Results for crystals that contain zinc: density and minimum direct gap

The table below gives the density and minimum direct gap of 11 crystals that contain zinc, all calculated with LAK in VASP.

```
crystal     structure  density (g/cm³)  minimum direct gap (eV)
MgZn3S4          Pmm2             3.46                     3.28
Mg3ZnSe2S2       P3m1             3.13                     3.00
Zn3SeS2         I-4m2             4.38                     2.59
MgZnSe2          P3m1             4.08                     2.54
ScZnAsSe          R3m             4.10                     2.31
Zn4SiSnO8       F-43m             5.82                     2.23
CaZnO2           P3m1             3.77                     2.11
ZnSn2O3          C2/m             5.68                     2.02
ZnSiN2           P3m1             4.69                     1.38
NaZnAs         P4/nmm             4.40                     1.09
ZnTe           P6_422             5.82                     0.96
```

MgZn3S4 has the largest minimum direct gap in the table, at 3.28 eV, and ZnTe the smallest, at 0.96 eV. The table suggests that the minimum direct gap tends to be smaller in crystals whose density is higher, at least as a rule. Take Zn4SiSnO8 and NaZnAs, which do not fit: the density of Zn4SiSnO8 is higher (5.82 g/cm³, against 4.40 g/cm³ for NaZnAs), whilst its minimum direct gap is larger (2.23 eV, against 1.09 eV). Zn3SeS2 and NaZnAs have almost the same density (4.38 g/cm³ and 4.40 g/cm³), but their minimum direct gap differs clearly (2.59 eV against 1.09 eV).